For 8 crystals that contain vanadium, the density and bulk modulus were calculated with PBEsol in the unnamed plane-wave code, and the results are collected in the table.

```
crystal          density (g/cm³)  bulk modulus (GPa)
TaVCO (P-6m2)                9.4                 254
VNi4Mo (Pmmn)                9.2                 249
V7Ru (I4/mmm)                7.4                 220
HfV3Co4 (Im-3m)              9.4                 205
KBaV2O6 (Fm-3m)              5.5                 193
NbV3 (P4/mmm)                7.2                 187
VAgS3 (R3c)                  4.7                  76
V2O5 (Pmmn)                  3.4                  57
```

There is a tendency for a higher density to go with a higher bulk modulus. HfV3Co4 and VNi4Mo go against this tendency. The density of HfV3Co4 is higher (9.4 g/cm³ against 9.2 g/cm³), while its bulk modulus is lower: 205 GPa against 249 GPa.